Below are the surface energy and mean nearest-neighbour distance of 11 films with (001) faces. All values were calculated with PET-MAD-S 1.6 using UPET.

| crystal | crystal structure | film | surface energy (J/m²) | mean nearest-neighbour distance (Å) |
|---|---|---|---|---|
| HfTi2N3(001) | Immm | 13.9 Å | 3.0 | 2.1044 |
| Au3Bi(001) | Pmmn | 12.3 Å | 0.5 | 2.8447 |
| RhGe(001) | Pnma | 13.0 Å | 1.6 | 2.4392 |
| La3SiI5(001) | P-1 | 9.1 Å | 0.1 | 3.0146 |
| Nb5Te4(001) | I4/m | 5.5 Å | 1.0 | 2.7228 |
| Al2O3(001) | C2/m | 21.9 Å | 1.7 | 1.7725 |
| Ta2NbC3(001) | Immm | 9.4 Å | 3.6 | 2.1664 |
| NbC(001) | rock salt | 17.7 Å | 1.4 | 2.1917 |
| In(001) | I4/mmm | 6.9 Å | 0.4 | 3.3022 |
| Ag2Pt3(001) | C2/m | 9.0 Å | 1.3 | 2.7423 |
| OsSi(001) | P2_13 | 7.2 Å | 3.0 | 2.4076 |

- As a rule, a higher surface energy goes with a smaller mean nearest-neighbour distance in this table, though not in every case.
- Ta2NbC3(001) and Al2O3(001) go against this tendency. The surface energy of Ta2NbC3(001) is higher (3.6 J/m² against 1.7 J/m²), but its mean nearest-neighbour distance is larger (2.1664 Å against 1.7725 Å).
- With 3.6 J/m², Ta2NbC3(001) has the highest surface energy listed, while La3SiI5(001) has the lowest at 0.1 J/m².